The table below lists the band gap, volume per atom and density I have calculated so far for 18 crystals that contain sulfur, using PBE+D3(BJ) in the unnamed code.

| crystal | band gap (eV) | volume per atom (Å³) | density (g/cm³) |
|---|---|---|---|
| TaS2 (CdI2 type) | 0.00 | 18.51 | 7.33 |
| WS2 (C2/m) | 0.94 | 17.43 | 7.87 |
| ZnS (wurtzite) | 2.24 | 19.43 | 4.16 |
| WS2 (P1) | 0.93 | 17.38 | 7.90 |
| SiS2 (P2_1/c) | 2.97 | 22.39 | 2.28 |
| MgS (wurtzite) | 3.56 | 22.25 | 2.10 |
| WS2 (P2_1) | 0.00 | 18.19 | 7.54 |
| ZrS (rock salt) | 0.00 | 17.25 | 5.93 |
| Ga4SeS3 (Pmn2_1) | 1.43 | 22.33 | 4.22 |
| BeS (zinc blende) | 3.06 | 13.96 | 2.44 |
| SnS2 (2H-MoS2 type) | 0.00 | 22.10 | 4.58 |
| KPt4S8 (P-3m1) | 0.00 | 24.64 | 5.58 |
| GaS (P6_3/mmc) | 1.56 | 21.56 | 3.92 |
| HfHS2 (P-3m1) | 0.00 | 15.03 | 6.73 |
| MoS2 (P1) | 0.77 | 17.21 | 5.15 |
| Ga8TeS7 (Pm) | 0.98 | 22.70 | 4.16 |
| Sn5Se4S6 (P1) | 0.89 | 23.82 | 5.12 |
| MnS (rock salt) | 0.00 | 15.81 | 4.57 |

WS2 (P1) comes out with the highest density in the table, 7.90 g/cm³, while the lowest density, 2.10 g/cm³, belongs to MgS. Broadly, a crystal with a larger band gap has a lower density in these results. The trend fails for WS2 (C2/m) and SnS2. WS2 (C2/m) leads in band gap, 0.94 eV to 0.00 eV, and yet its density of 7.87 g/cm³ is higher than the 4.58 g/cm³ of SnS2. The mean density differs between the two groups, at 7.77 g/cm³ for the 3 crystals that contain tungsten and 4.55 g/cm³ for all others.